## Crystals of three elements and their mean nearest-neighbour distance and longitudinal speed of sound

I ran 8 crystals of three elements through MACE at the MACE-MPA-0 level. The table gives their mean nearest-neighbour distance and longitudinal speed of sound.

```
crystal,structure,mean nearest-neighbour distance (Å),longitudinal speed of sound (km/s)
CaTiO3,cubic perovskite,2.105,9.1
TiAl2Co,R3m,2.578,5.4
Ti2TaN3,Cm,2.151,7.6
Ga3In2N5,R3m,2.009,5.8
TaCo6W,Fm-3m,2.564,5.7
ZnNi12Ge3,Im-3m,2.521,5.6
AlIn4N5,R-3m,2.277,6.4
In4As3P,Pm,2.631,4.1
```

Ga3In2N5 has the smallest mean nearest-neighbour distance here, 2.009 Å. At the other end is In4As3P, with 2.631 Å. Longitudinal speed of sound and mean nearest-neighbour distance tend to go opposite ways. Where the longitudinal speed of sound is higher, the mean nearest-neighbour distance is usually smaller. Ti2TaN3 and Ga3In2N5 go against this. Ti2TaN3 has the higher longitudinal speed of sound of the two (7.6 km/s against 5.8 km/s), but its mean nearest-neighbour distance is larger: 2.151 Å against 2.009 Å.